For 9 crystals of four elements, the density, effective hole mass and effective electron mass were calculated with PBEsol in GPAW 26.7.0 and are given in the table. The calculations do not indicate whether each crystal can be made, and some of those listed exist only on paper.

```
crystal	structure	density (g/cm³)	hole mass (mₑ)	electron mass (mₑ)
Ga2InAsP2	Imm2	4.724	0.12	0.055
AlGaInAs3	Pc	4.917	0.09	0.034
Al2GaBAs4	P-42m	4.419	0.18	0.222
KNa4AuSb2	R-3m	4.129	0.35	0.511
Zn3HgSe2S2	P3m1	5.759	0.24	0.086
AlAuSeS	Cc	6.322	0.36	0.357
Cs2Au2I5Cl	I4mm	5.774	0.15	0.161
Zn2Cd2TeSe3	Cm	5.666	0.17	0.061
Y2TaNbO8	P-4m2	5.532	2.83	0.472
```

Sorting by the density does not bring the effective hole mass into any recognisable order. For the 3 crystals that contain selenium, the density averages 5.916 g/cm³. The remaining crystals average 4.916 g/cm³.